### Computed values of lattice parameter c, formation energy and volume per atom for crystals of space group Cc that contain nitrogen

The table below contains 14 crystals of space group Cc that contain nitrogen, together with their lattice parameter c, formation energy and volume per atom as calculated in the unnamed code with r2SCAN.

| crystal | c (Å) | formation energy (eV/atom) | volume per atom (Å³) |
|---|---|---|---|
| ScAlInN3 | 5.280 | −1.1926 | 13.2 |
| Si3Ge3N8 | 5.775 | −0.7133 | 11.4 |
| SiGe5N8 | 5.887 | −0.3493 | 12.0 |
| YScAlN3 | 5.022 | −1.7492 | 13.7 |
| Ca2MgN2 | 6.230 | −0.8562 | 16.1 |
| Ge3Sn3N8 | 6.273 | 0.0482 | 14.4 |
| TiGeN2O | 5.241 | −1.3159 | 15.4 |
| TiSiN2O | 5.080 | −1.8929 | 14.0 |
| LaPd3I2N2 | 5.852 | −0.2989 | 23.7 |
| SiSnN2O | 5.211 | −1.0477 | 14.9 |
| Hf3Ge3N8 | 6.421 | −0.8863 | 14.5 |
| HfSiN2O | 5.341 | −2.0236 | 15.1 |
| YPd3I2N2 | 5.871 | −0.2673 | 22.6 |
| ZrSiN2O | 5.346 | −1.9920 | 15.4 |

Of all crystals listed, Ge3Sn3N8 has the highest formation energy (0.0482 eV/atom), while HfSiN2O has the lowest (−2.0236 eV/atom). The lattice parameter c broadly follows the formation energy: where the formation energy is higher, the lattice parameter c is mostly larger too. One exception concerns LaPd3I2N2 and Hf3Ge3N8. The formation energy is higher for LaPd3I2N2 (−0.2989 eV/atom) than for Hf3Ge3N8 (−0.8863 eV/atom), while the lattice parameter c of LaPd3I2N2, at 5.852 Å, is smaller than that of Hf3Ge3N8, at 6.421 Å.